For 11 cobalt-doped crystals that contain oxygen, the maximum atomic spin moment, substitution energy and gap between filled and empty levels were calculated with r2SCAN+rVV10 using the unnamed code, and the results are given below.

```
crystal	crystal structure	defect	max. spin moment of an atom (μB)	substitution energy (eV)	gap between filled and empty levels (eV)
SrTiO3	I4/mcm	Co-doped, cell of 40 atoms	3.3	8.2	0.00
CsLiMoO4	F-43m	Co-doped, cell of 28 atoms	2.1	4.2	0.00
GaInO3	P6_3/mmc	Co-doped, cell of 40 atoms	3.0	3.1	0.00
ZnO	wurtzite	Co-doped, cell of 48 atoms	2.5	1.2	0.05
GeO2	rutile	Co-doped, cell of 24 atoms	0.8	2.5	0.48
NiO2	CdI2 type	Co-doped, cell of 54 atoms	0.8	-0.4	0.78
LaAlO3	R-3c	Co-doped, cell of 40 atoms	3.1	6.0	0.90
BaCu2O2	I4_1/amd	Co-doped, cell of 30 atoms	1.8	0.3	0.99
MgAl2O4	Cmcm	Co-doped, cell of 70 atoms	3.0	5.6	1.13
YCuO2	R-3m	Co-doped, cell of 28 atoms	1.8	0.3	2.27
ZnAl2O4	spinel	Co-doped, cell of 28 atoms	2.5	1.3	2.44
```

The substitution energy and the maximum atomic spin moment largely increase together: the larger the maximum atomic spin moment, the higher the substitution energy in most cases. One deviation is found for Co-doped ZnO and Co-doped GeO2. The maximum atomic spin moment is 2.5 μB for Co-doped ZnO and 0.8 μB for Co-doped GeO2, while the substitution energy is 1.2 eV and 2.5 eV, so the substitution energy of Co-doped ZnO is lower despite its larger maximum atomic spin moment. Of the crystals listed, 3 contain aluminium. Their mean maximum atomic spin moment is 2.9 μB, against 2.0 μB for the remaining entries. The defect energies are calculated for neutral defects, with atoms exchanged with the pure elements.